**The minimum direct gap and energy above the bulk of sheets that contain tellurium**

For 18 sheets that contain tellurium, the minimum direct gap and energy above the bulk were calculated with PBE+D3(BJ), using the unnamed code, and are collected in the table below.

```
crystal	form	minimum direct gap (eV)	energy above the bulk (J/m²)
Mo3TeSeS4	2 layers	1.165	0.6
ScInTe3	single layer	1.097	0.4
Bi2Sb2Te5S	single layer	1.042	0.4
WMoTe4	3 layers	0.941	0.6
InBi4SbTe9	2 layers	0.544	0.5
ScSbTeSe2	single layer	0.610	0.5
In6TeSe2S3	single layer	1.558	0.3
W2TeS3	single layer	1.625	0.6
In4TeSe2S	2 layers	1.033	0.3
Ga3In3Te4Se2	single layer	1.421	0.3
BiSb3Te4Se2	2 layers	0.477	0.4
Bi2TeSe2	3 layers	0.646	0.4
Bi2Sb4Te7Se2	single layer	0.902	0.4
Sb4Te4SeS	2 layers	0.511	0.4
Ga6TeSe3S2	2 layers	1.495	0.3
Bi4Sb2Te9	2 layers	0.530	0.4
In2TeSe	2 layers	0.875	0.3
Bi3SbTe6	2 layers	0.543	0.5
```

With 1.625 eV, the minimum direct gap of W2TeS3 is the largest in the table. The minimum direct gap of BiSb3Te4Se2, 0.477 eV, is the smallest. Sorting the crystals by minimum direct gap leaves the energy above the bulk without any clear order, so the two appear unrelated in this set. Among the crystals, 8 contain antimony. Their mean minimum direct gap is 0.645 eV, while the other crystals have a mean of 1.186 eV.